# Calculated effective electron mass, linear thermal expansion coefficient at 300 K and entropy at 298 K of crystals of space group P-43m

This report covers 7 crystals of space group P-43m. Their effective electron mass, linear thermal expansion coefficient at 300 K and entropy at 298 K were obtained from PBEsol calculations carried out in VASP and are given in the following table.

```
crystal	electron mass (mₑ)	linear thermal expansion at 300 K (×10⁻⁶/K)	entropy at 298 K (J/(K·mol of atoms))
ZrTi3Ni4Sn4	0.7	8.44	29
YSc3Pt4Sb4	1.1	8.88	35
Zn3CdTe4	0.1	7.45	43
Hf4Ni4Ge3Sn	0.6	7.79	31
ZnCd3S4	0.1	4.67	35
Mg4TeSe3	0.2	4.72	35
MgZn3Se4	0.1	6.35	36
```

- For the 3 entries that contain zinc, the mean effective electron mass amounts to 0.1 mₑ, as against 0.7 mₑ for the remainder.
- Where the effective electron mass is larger, the linear thermal expansion coefficient at 300 K is usually larger too.
- This does not hold for Mg4TeSe3 and Zn3CdTe4. The effective electron mass is 0.2 mₑ for Mg4TeSe3 and 0.1 mₑ for Zn3CdTe4, while the linear thermal expansion coefficient at 300 K is 4.72 ×10⁻⁶/K and 7.45 ×10⁻⁶/K, so the linear thermal expansion coefficient at 300 K of Mg4TeSe3 is smaller.